**Single layers: band gap and mean nearest-neighbour distance**

For 6 single layers, the band gap and mean nearest-neighbour distance below were calculated with RPBE using GPAW.

\begin{tabular}{lrr}
\hline
crystal & band gap (eV) & mean nearest-neighbour distance (Å) \\
\hline
BiClO & 2.7 & 2.6097 \\
HfSeO & 1.3 & 2.3414 \\
WTe2 & 1.0 & 2.7499 \\
BAs & 0.8 & 1.9692 \\
GaSbSe3 & 0.5 & 2.7237 \\
ReMoSe4 & 0.0 & 2.5337 \\
\hline
\end{tabular}

In this table, the mean nearest-neighbour distance does not follow the band gap in any clear way. The mean nearest-neighbour distance is largest for WTe2 and smallest for BAs, at 2.7499 Å and 1.9692 Å.